This table contains calculated bulk modulus, Poisson's ratio, elastic constant C13 and longitudinal speed of sound for 19 crystals that contain tungsten. Method: PBEsol. Code: unnamed code.

| crystal | structure | bulk modulus (GPa) | Poisson's ratio | C13 (GPa) | longitudinal speed of sound (km/s) |
|---|---|---|---|---|---|
| WB3 | R-3m | 300 | 0.177 | 179.64 | 8.0 |
| ZrAlWC | P6_3mc | 175 | 0.227 | 118.56 | 6.1 |
| Ti2WSi2 | P4/mbm | 193 | 0.231 | 117.92 | 6.8 |
| VWN2 | P-3m1 | 381 | 0.234 | 204.52 | 7.7 |
| NbAlWC | P6_3mc | 206 | 0.236 | 153.53 | 6.3 |
| WN2 | P-6m2 | 378 | 0.238 | 213.71 | 7.5 |
| WMo7N8 | P3m1 | 370 | 0.245 | 259.10 | 8.1 |
| NbAl2W5 | P-4m2 | 252 | 0.264 | 131.16 | 5.5 |
| WGe2 | P6_222 | 190 | 0.264 | 134.99 | 5.2 |
| Nb3Al2W3 | R32 | 215 | 0.300 | 164.40 | 5.5 |
| TaWMoC2 | R3m | 313 | 0.302 | 226.64 | 6.1 |
| PtWMo2 | P4/mmm | 299 | 0.309 | 249.09 | 5.5 |
| HfWSi | I4mm | 189 | 0.313 | 129.78 | 4.7 |
| W5Mo3 | R32 | 300 | 0.315 | 239.13 | 5.4 |
| HfNbW2N4 | P3m1 | 342 | 0.324 | 214.39 | 6.2 |
| Pd4W | I4/m | 245 | 0.328 | 207.61 | 5.2 |
| CoNi2W2Si4 | P3m1 | 200 | 0.332 | 149.82 | 5.9 |
| TiTaW2 | P4mm | 220 | 0.347 | 165.12 | 4.6 |
| Nb3W5 | R32 | 261 | 0.366 | 228.99 | 4.9 |

A higher longitudinal speed of sound mostly goes with a lower Poisson's ratio in these crystals. A deviation: HfNbW2N4 has longitudinal speed of sound 6.2 km/s and Poisson's ratio 0.324, while WGe2 has longitudinal speed of sound 5.2 km/s and Poisson's ratio 0.264. Although the longitudinal speed of sound of HfNbW2N4 is higher, its Poisson's ratio is higher. The Poisson's ratio ranges from 0.177 for WB3 to 0.366 for Nb3W5. The longitudinal speed of sound of ZrAlWC, 6.1 km/s, is close to that of HfNbW2N4, 6.2 km/s. Their Poisson's ratio differs markedly, 0.227 against 0.324.